**A comparison of effective hole masses across crystals of space group C2/m**

The following table lists 11 crystals of space group C2/m together with their effective hole masses, values that were obtained from GLLB-SC calculations carried out in GPAW. The calculations start from crystal structures that had already been relaxed with PBE+D3(BJ). Unlike the other columns, the mean atomic mass is not calculated but simply follows from the formula of each crystal.

| crystal | hole mass (mₑ) | mean atomic mass (u) |
|---|---|---|
| TiSn2S6 | 0.55 | 53.07 |
| AlAuCl4 | 2.71 | 60.96 |
| Mo2SeS3 | 0.80 | 61.18 |
| Zr2PtSnS8 | 0.57 | 62.73 |
| Cd2HgCl6 | 1.73 | 70.90 |
| ZrHf3S8 | 0.72 | 73.60 |
| PtSnS4 | 0.64 | 73.67 |
| CdHgCl4 | 1.40 | 75.80 |
| PtSnSe2S2 | 0.39 | 89.31 |
| HfSnSe4 | 0.40 | 102.18 |
| CdHgBr4 | 1.08 | 105.44 |

Of all the crystals listed, AlAuCl4 shows the largest effective hole mass (2.71 mₑ), while the smallest effective hole mass belongs to PtSnSe2S2 (0.39 mₑ). For the crystals considered here, knowing the effective hole mass says little about the mean atomic mass, as no consistent relation between them can be seen. For the 3 crystals that contain chlorine, the effective hole mass averages 1.95 mₑ, whereas for the remaining crystals it averages 0.64 mₑ.